All distance to the site's neighbours and substitution energy values for the 11 point defects in crystals that contain silicon below were calculated in UPET 0.3.1 at the PET-OMat-S level.

| crystal | crystal structure | defect | mean distance to neighbours (Å) | substitution energy (eV) |
|---|---|---|---|---|
| LaCu2Si2 | I4/mmm | Ge-doped, cell of 25 atoms | 2.5073 | 0.1 |
| Ti4Si7Ge | C2 | Zr-doped, cell of 24 atoms | 2.9120 | 0.2 |
| NaAlSi | P4/nmm | Ga-doped, +0.75% biaxial strain in the (001) plane, cell of 24 atoms | 2.5955 | 0.3 |
| TiPt6Si2 | P-6 | As-doped, cell of 27 atoms | 2.7040 | 1.3 |
| Ge2SiN4 | Cc | In-doped, cell of 28 atoms | 2.0759 | 2.1 |
| Hf2Ti5NbSi8 | Pmm2 | Na-doped, cell of 32 atoms | 2.9761 | 2.4 |
| TiSi4C5 | R3m | Sb-doped, cell of 40 atoms | 2.0882 | 2.8 |
| CeMo2Si2C | Cmmm | Lu-doped, +1% biaxial strain in the (110) plane, cell of 24 atoms | 2.6054 | 0.5 |
| SiGe3Sn2N8 | Pm | Sb-doped, cell of 28 atoms | 1.9876 | 1.4 |
| Si3Ge3As2P4 | – | Sn-doped, sheet, cell of 36 atoms | 2.6845 | 1.1 |
| Si2Ge | Cm | B-doped, cell of 24 atoms | 2.1099 | 0.6 |

The substitution energy is highest for Sb-doped TiSi4C5, at 2.8 eV, and lowest for Ge-doped LaCu2Si2, at 0.1 eV. Within this set, knowing the distance to the site's neighbours of a crystal says little about its substitution energy.

In-doped Ge2SiN4 and B-doped Si2Ge have nearly the same distance to the site's neighbours, 2.0759 Å and 2.1099 Å, but clearly different values of the substitution energy, 2.1 eV and 0.6 eV. Taken separately, the 4 crystals that contain titanium average 1.7 eV in substitution energy, and the rest average 0.9 eV. All defects considered here are neutral, with energies given for atoms exchanged with the pure elements.